Calculated formation energy, maximum zone-centre phonon frequency without LO shift, density and minimum optical phonon frequency of crystals that contain niobium

Listed below are 8 crystals that contain niobium together with their formation energy, maximum zone-centre phonon frequency without LO shift, density and minimum optical phonon frequency, as calculated with PBEsol in the unnamed code.

```
crystal,formation energy (eV/atom),"max. phonon at Γ, no LO shift (cm⁻¹)",density (g/cm³),min. optical phonon at Γ (cm⁻¹)
Ca2TiNbO6 (P4/mmm),-3.020,720.8,4.4,-62.6
ZrNbO4 (C2/m),-3.000,761.3,5.2,87.3
NbMo2Si6 (C222),-0.599,424.1,6.2,176.9
Nb6AlSiC4 (P-6m2),-0.634,673.8,7.0,68.7
TaNbTe8 (P422),-0.305,220.4,7.5,50.2
TaNbP2 (P4/mmm),-0.603,355.9,8.8,-136.5
NbWSi2Ge2 (Cmmm),-0.347,363.1,9.0,147.8
TaNbRuC (P-6m2),-0.411,657.4,11.9,45.0
```

- The density is highest for TaNbRuC (11.9 g/cm³) and lowest for Ca2TiNbO6 (4.4 g/cm³).
- Crystals with a higher formation energy mostly show a higher density too, even if a few do not follow this pattern.
- One exception is TaNbTe8: its formation energy of -0.305 eV/atom is higher than that of TaNbRuC (-0.411 eV/atom), but its density, 7.5 g/cm³, is lower than the 11.9 g/cm³ of TaNbRuC.
- If we separate out the 3 crystals that contain tantalum, their mean density comes to 9.4 g/cm³, while the rest average 6.4 g/cm³.

By convention, imaginary phonon frequencies are reported as negative numbers, as in the table here. Any such entry means that the structure is not stable in the given form.